Computed minimum direct gap, ionisation energy and electron affinity of single layers

For 8 single layers, the table reports the minimum direct gap, ionisation energy and electron affinity. These are calculated values: VASP was used with PBE+D3(BJ) throughout. All crystal structures in this set come from an earlier relaxation with PBEsol.

```
crystal   minimum direct gap (eV)  ionisation energy (eV)  electron affinity (eV)
As2Se3                       0.90                    5.10                   4.341
Sb2Se3                       0.84                    5.11                   4.328
BiPN2F2                      2.67                    5.32                   2.645
In2Se3                       1.37                    5.37                   4.081
Bi2Se3                       1.25                    5.58                   4.384
BiAsN2F2                     2.44                    5.99                   3.547
BiSbN2F2                     2.13                    6.31                   4.421
MgCdCl4                      4.46                    7.94                   3.474
```

Looking at the minimum direct gap and the ionisation energy side by side, the two tend to rise together. BiPN2F2 and Bi2Se3 go against this tendency. The minimum direct gap of BiPN2F2 (2.67 eV) is larger than that of Bi2Se3 (1.25 eV), yet its ionisation energy (5.32 eV) is lower than the ionisation energy of Bi2Se3 (5.58 eV).